# Table of volume per atom and density for crystals of four elements

This entry holds the volume per atom and density of 9 crystals of four elements, as calculated with PET-OMat-S in UPET 0.3.1. The mean atomic masses were worked out from the formulas alone.

```
crystal      structure  mean atomic mass (u)  volume per atom (Å³)  density (g/cm³)
Na4Mg2SeS3        Fmm2                  31.6                  26.1              2.0
Sr2SiCO6           R32                  31.1                  15.8              3.3
Cr4AlCuSe8       F-43m                  66.4                  20.8              5.3
AlInBiP           Pmm2                  95.4                  29.4              5.4
TaNb2Al7Co2         Cm                  56.1                  15.2              6.1
Al2Ni2CuPt       P-4m2                  71.7                  15.5              7.7
VW3Si7Ge            Cm                  72.6                  13.7              8.8
ZrHf2SiC2         P3m1                  83.4                  14.9              9.3
Ta2NbCN2            Cm                  82.5                  11.8             11.6
```

Crystals with a larger volume per atom tend to have a lower density, though not in every case. Compare AlInBiP and Sr2SiCO6: volume per atom 29.4 Å³ and 15.8 Å³, density 5.4 g/cm³ and 3.3 g/cm³. Here the crystal with the larger volume per atom has the higher density, against the trend. AlInBiP has the larger volume per atom, yet it is denser than Sr2SiCO6. The mean atomic mass settles this: 95.4 u for AlInBiP against 31.1 u for Sr2SiCO6. Because density is mass per atom over volume per atom, the heavier atoms are the whole reason. Taking the 3 crystals that contain carbon separately, their mean volume per atom comes to 14.2 Å³, while the others average 20.1 Å³.